### Calculated Debye temperature, density and volume per atom for crystals that contain arsenic

Below you'll find 10 crystals that contain arsenic with their Debye temperature, density and volume per atom. These are calculated values. The method was PET-OMat-S, run in UPET.

```
crystal          structure  elastic Debye temperature (K)  density (g/cm³)  volume per atom (Å³)
Al4AsP3              P-43m                         489.19             2.66                  21.5
Al2GaAsN2            I-4m2                         480.74             4.34                  14.5
Ta2NbAsO10              Cm                         463.06             6.19                  13.2
Al4SbAs3              P3m1                         341.95             3.75                  25.1
AlGaIn4As3P3            Cm                         288.53             4.65                  26.0
AlGa3BiAs3              Pm                         271.58             5.33                  26.1
Al2In3SbAs4             Cm                         262.72             4.81                  28.3
In2CdSnAs3P             Cm                         239.24             5.17                  28.8
MnPtAs        half-Heusler                         213.77             9.94                  18.1
Ga2In2BiAs3           P3m1                         190.28             5.74                  29.0
```

The Debye temperature of Al4AsP3 is the highest here, 489.19 K. The Debye temperature of Ga2In2BiAs3 is the lowest, 190.28 K. Volume per atom and Debye temperature mostly move in opposite directions. Where the volume per atom is larger, the Debye temperature is usually lower.

Against this, AlGaIn4As3P3 has a larger volume per atom than MnPtAs (26.0 Å³ against 18.1 Å³). Its Debye temperature, 288.53 K, is higher than that of MnPtAs, 213.77 K. A further case is Al4AsP3 next to Ta2NbAsO10. The volume per atom is 21.5 Å³ for Al4AsP3 and 13.2 Å³ for Ta2NbAsO10, which makes it larger for Al4AsP3. The Debye temperature of Al4AsP3, at 489.19 K, is still higher than that of Ta2NbAsO10, at 463.06 K. The 4 crystals that contain indium have a mean Debye temperature of 245.19 K. The others average 376.71 K.